For 11 point defects in crystals that contain tungsten we calculated the defect formation energy and gap between filled and empty levels with rev-vdW-DF2 in VASP 6.6.1, and the table collects those values.

```
crystal    crystal structure                                                     defect  defect formation energy (eV)  gap between filled and empty levels (eV)
WSeS                   P-6m2                         Se-on-S antisite, cell of 24 atoms                           0.6                                      0.89
W4Te3Se5                  Pm                 Se vacancy (site 1 of 5), cell of 23 atoms                           3.5                                      0.49
WMoO6                   Amm2                         W-on-Mo antisite, cell of 32 atoms                          -0.6                                      0.32
WMo3Se8                 Pmm2                 Se vacancy (site 1 of 4), cell of 23 atoms                           3.0                                      0.27
WMoTe4                 P-6m2                 Te vacancy (next to 3 W), cell of 23 atoms                           2.8                                      0.25
WS2                 P6_3/mmc                          S-on-W antisite, cell of 24 atoms                           7.1                                      0.15
W2Te2SeS                P3m1  Te-on-W antisite (next to 3 S and 3 Te), cell of 24 atoms                           3.9                                      0.00
W2SeS3                  P3m1                  W vacancy (next to 6 S), cell of 23 atoms                           6.1                                      0.00
W3MoTe8                P-6m2           W-on-Te antisite (site 3 of 4), cell of 36 atoms                           4.3                                      0.00
WMoTe2Se2               P3m1         Mo-on-Se antisite (next to 3 Mo), cell of 24 atoms                           4.9                                      0.00
WMoSe3S                 P3m1                         Mo-on-S antisite, cell of 24 atoms                           5.5                                      0.00
```

A crystal with a higher defect formation energy here usually has a smaller gap between filled and empty levels, though it isn't a strict rule. If you compare the S-on-W antisite in WS2 with the Te-on-W antisite in W2Te2SeS, it goes against the trend. The S-on-W antisite in WS2 has the higher defect formation energy (7.1 eV against 3.9 eV), and still its gap between filled and empty levels (0.15 eV) is larger than that of the Te-on-W antisite in W2Te2SeS (0.00 eV). The defects are neutral, and their energies are for atoms exchanged with the pure elements.